Minimum direct gaps of crystals that contain lutetium

We calculated minimum direct gaps for 13 crystals that contain lutetium with LDA, using GPAW, and put the results in the table below. For the structures, we started from ones relaxed with r2SCAN. The mean atomic mass follows directly from the chemical formula, so no calculation was needed for it.

| crystal | minimum direct gap (eV) | mean atomic mass (u) |
|---|---|---|
| LuScO3 (R3m) | 3.279 | 53.58 |
| Lu2Si2O7 (C2/m) | 4.539 | 47.10 |
| LaLu2YO6 (P4/mmm) | 1.163 | 67.38 |
| LaLuTaNbO8 (P2) | 3.687 | 59.64 |
| LuScTa2O8 (P2) | 4.024 | 59.15 |
| Lu2AlGaO6 (Cm) | 3.156 | 54.26 |
| LaLuAl2O6 (P2_1/c) | 3.212 | 46.38 |
| LuYO3 (R-3c) | 2.938 | 62.37 |
| Lu2BeP2S (P-6m2) | 1.284 | 75.49 |
| LuBO3 (R-3c) | 5.282 | 46.76 |
| Lu2Se3 (R-3c) | 2.098 | 117.37 |
| Lu2YSc3O9 (P3m1) | 3.740 | 47.85 |
| Lu2S3 (R-3c) | 2.591 | 89.22 |

Mean atomic mass and minimum direct gap mostly pull in opposite directions in this table. One exception is LuScTa2O8 against LaLuAl2O6: LuScTa2O8 has the higher mean atomic mass (59.15 u versus 46.38 u), but its minimum direct gap is larger, 4.024 eV versus 3.212 eV.

Likewise, for LaLuTaNbO8 and Lu2AlGaO6 the mean atomic mass is higher for LaLuTaNbO8 (59.64 u vs. 54.26 u), while the minimum direct gap of LaLuTaNbO8 is larger, 3.687 eV against 3.156 eV. The 10 crystals that contain oxygen have a mean minimum direct gap of 3.502 eV, the rest 1.991 eV. With mean atomic mass at 46.38 u and 46.76 u, LaLuAl2O6 and LuBO3 are practically twins there, but not in minimum direct gap, where they have 3.212 eV and 5.282 eV.